Crystals with the wurtzite structure: lattice parameter c, volume per atom and band gap

Below, lattice parameter c, volume per atom and band gap for 12 crystals with the wurtzite structure. All of it was calculated in VASP 6.6.1 at the TM level.

\begin{tabular}{lrrr}
\hline
crystal & c (Å) & volume per atom (Å³) & band gap (eV) \\
\hline
SiC & 5.04 & 10.25 & 2.14 \\
HgSe & 7.12 & 29.31 & 0.00 \\
GaN & 5.18 & 11.44 & 1.88 \\
HgS & 6.82 & 25.97 & 0.00 \\
HgTe & 7.57 & 34.78 & 0.00 \\
MgO & 5.00 & 11.79 & 3.41 \\
BSb & 6.06 & 17.64 & 0.69 \\
MgTe & 7.41 & 33.16 & 2.85 \\
ZnS & 6.23 & 19.44 & 2.38 \\
AlN & 4.98 & 10.39 & 4.29 \\
BP & 5.26 & 11.47 & 0.81 \\
AlSb & 7.14 & 28.97 & 1.13 \\
\hline
\end{tabular}

Sort by volume per atom and the lattice parameter c mostly climbs along, though a few crystals step out of line. Compare MgO and GaN. The volume per atom of MgO is larger (11.79 Å³ against 11.44 Å³), but its lattice parameter c is smaller (5.00 Å against 5.18 Å).